**Computed volume per atom and density of states near the Fermi level, crystals of space group Fm-3m**

The table lists the volume per atom and density of states near the Fermi level of 10 crystals of space group Fm-3m, calculated with revTPSS in VASP 6.6.1. The mean atomic masses were not computed but derived from the formulas.

| crystal | mean atomic mass (u) | volume per atom (Å³) | DOS within 0.2 eV of the Fermi level (states/eV per atom) |
|---|---|---|---|
| Ca3Al | 36.80 | 30.90 | 0.72 |
| Li3Pb | 57.00 | 18.63 | 0.32 |
| BaBiO3 | 78.86 | 16.87 | 0.10 |
| Li3Ag | 32.17 | 16.53 | 0.38 |
| Ca3In | 58.76 | 32.09 | 0.70 |
| In2Ni6C | 65.98 | 11.63 | 0.65 |
| Li3Au | 54.45 | 15.29 | 0.33 |
| TiCu3 | 59.63 | 12.45 | 0.73 |
| Cs2WCl6 | 73.60 | 31.22 | 1.43 |
| InAg7 | 108.74 | 17.18 | 0.20 |

Knowing the density of states near the Fermi level of a crystal in this table says little about its mean atomic mass. Cs2WCl6 and BaBiO3 mark the two ends of the range in density of states near the Fermi level, with 1.43 states/eV per atom and 0.10 states/eV per atom.